The table below lists the distance to the site's neighbours, substitution energy and change in volume per atom of 14 yttrium-doped crystals that contain oxygen, all calculated with PBEsol in VASP.

| crystal | crystal structure | defect | mean distance to neighbours (Å) | substitution energy (eV) | change in volume (%) |
|---|---|---|---|---|---|
| LaTiNO2 | I2_12_12_1 | Y-doped, cell of 30 atoms | 2.35 | 0.23 | -0.869 |
| ZrO2 | P2_1/c | Y-doped, cell of 24 atoms | 2.26 | 2.37 | 2.396 |
| Ga2O3 | R-3c | Y-doped, cell of 40 atoms | 2.21 | -3.23 | 2.777 |
| ScMnO3 | P6_3cm | Y-doped, cell of 30 atoms | 2.27 | -0.18 | 2.081 |
| Ba2ZnTeO6 | Fm-3m | Y-doped, cell of 30 atoms | 2.76 | -0.68 | 0.003 |
| Ba3Hf2SnO9 | P4/mmm | Y-doped, cell of 30 atoms | 2.82 | 0.81 | 0.687 |
| MgZnO2 | P3m1 | Y-doped, −1.5% biaxial strain in the (0001) plane, cell of 36 atoms | 2.11 | -0.22 | 1.964 |
| MgZn2O3 | P3m1 | Y-doped, cell of 36 atoms | 2.15 | -0.53 | 3.049 |
| ZrHfO4 | P-4m2 | Y-doped, cell of 24 atoms | 2.28 | 2.24 | 2.498 |
| MgZn3O4 | P3m1 | Y-doped, cell of 32 atoms | 2.12 | -0.59 | 3.587 |
| ZnO | zinc blende | Y-doped, cell of 32 atoms | 2.13 | -3.60 | 3.336 |
| CdO | rock salt | Y-doped, cell of 32 atoms | 2.29 | -5.90 | 1.237 |
| BaSnO3 | cubic perovskite | Y-doped, cell of 35 atoms | 2.77 | -0.13 | 1.156 |
| Sr2ZrHfO6 | I4/m | Y-doped, cell of 30 atoms | 2.60 | 1.44 | -1.073 |

The distance to the site's neighbours is largest for Y-doped Ba3Hf2SnO9 (2.82 Å) and smallest for Y-doped MgZnO2 (2.11 Å). The change in volume per atom and the distance to the site's neighbours broadly move in opposite directions: a larger change in volume per atom usually comes with a smaller distance to the site's neighbours.

Y-doped Ga2O3 and Y-doped MgZnO2 run against this tendency. Although the change in volume per atom of Y-doped Ga2O3 is larger, 2.777 % as against 1.964 %, its distance to the site's neighbours (2.21 Å) is larger than that of Y-doped MgZnO2 (2.11 Å). The mean distance to the site's neighbours is 2.78 Å among the 3 crystals that contain barium and 2.25 Å among those that do not. All defects are taken as neutral, with energies referred to atoms exchanged with the pure elements.